# Point defects in crystals that contain aluminium compared by change in volume per atom, substitution energy and distance to the site's neighbours

This table brings together 12 point defects in crystals that contain aluminium and their change in volume per atom, substitution energy and distance to the site's neighbours. The numbers come from SevenNet-l3i5 calculations run in SevenNet 0.13.0.

```
crystal      crystal structure                      defect  change in volume (%)  substitution energy (eV)  mean distance to neighbours (Å)
Al2InN3                   P3m1  Ge-doped, cell of 36 atoms                  0.60                       2.4                           1.9510
AlInO3                P6_3/mmc   N-doped, cell of 30 atoms                  0.84                       4.7                           1.9649
Al5GaN6                     R3  Mg-doped, cell of 48 atoms                  1.07                       2.6                           2.0522
ScAl2N3                  P-3m1   C-doped, cell of 36 atoms                  0.52                       3.5                           2.1214
Al3InN4                  P-43m  Cd-doped, cell of 32 atoms                  0.76                       1.9                           2.2039
Sc3Al2N5                  C2/m  Si-doped, cell of 30 atoms                  6.68                       5.6                           2.4415
AlNi                      R-3m  Mn-doped, cell of 32 atoms                  0.70                       0.4                           2.6287
AlGa2Sb3                  P3m1  Zn-doped, cell of 24 atoms                 -0.50                       0.1                           2.6577
Al4As3P                   Pmm2  Pb-doped, cell of 32 atoms                  2.50                       1.6                           2.7464
Al3In2SbAs4                R3m  Te-doped, cell of 30 atoms                  1.47                       0.2                           2.7487
Al10WMo                   P312  Zn-doped, cell of 36 atoms                 -0.01                       0.5                           2.8090
Al4CuRh                   I422  Zn-doped, cell of 24 atoms                  0.08                       0.3                           2.9632
```

If you sort the crystals by substitution energy, the distance to the site's neighbours generally falls as you go, if not at every single step. Not all crystals follow this pattern. The substitution energy is higher for Si-doped Sc3Al2N5 (5.6 eV) than for Ge-doped Al2InN3 (2.4 eV), whereas the distance to the site's neighbours of Si-doped Sc3Al2N5 (2.4415 Å) is larger than that of Ge-doped Al2InN3 (1.9510 Å). The substitution energy ranges from 0.1 eV for Zn-doped AlGa2Sb3 up to 5.6 eV for Si-doped Sc3Al2N5. Taking the 5 crystals that contain nitrogen on their own, their substitution energy averages 3.2 eV. For the remaining crystals the mean is 1.1 eV.

We treat the defects as neutral, with energies given for exchange of atoms with the pure elements.